For each of 14 films with (001) faces, the ionisation energy and band gap were calculated with HSE06@PBE in GPAW and entered in the table below. No relaxation was performed at this stage. The structures had already been relaxed with r2SCAN.

```
crystal      crystal structure                    film  ionisation energy (eV)  band gap (eV)
RuS2(001)                 Pnnm                  19.8 Å                    5.45           0.96
Li4HN(001)              I4_1/a                  12.3 Å                    3.24           1.94
MgSe(001)            rock salt                   8.2 Å                    5.92           2.75
CsI3(001)                 Pnma                  15.7 Å                    6.60           2.77
MgZnO2(001)                  –  8 Å, Zn at the surface                    6.28           3.13
SrH2(001)                 Pnma                  18.0 Å                    5.02           4.01
BaO2(001)               I4/mmm                  16.9 Å                    5.72           4.02
AlN(001)             rock salt                   4.0 Å                    5.77           4.14
Ta2O5(001)                C2/c                   8.0 Å                    9.49           4.85
MgO(001)             rock salt                  10.5 Å                    6.50           5.20
PbF2(001)             P4_12_12                   6.0 Å                    7.07           5.40
HfO2(001)             P4_2/mnm                   9.6 Å                    7.21           5.52
RbF(001)             rock salt                  17.2 Å                    7.46           6.80
NaBF4(001)                Cmcm                   3.4 Å                   10.95           9.64
```

Sorting the table by ionisation energy shows the band gap increasing for the most part. CsI3(001) and AlN(001) do not fit the pattern. With 6.60 eV, CsI3(001) has a higher ionisation energy than AlN(001) with 5.77 eV, yet the band gap of CsI3(001) (2.77 eV) is smaller than that of AlN(001) (4.14 eV).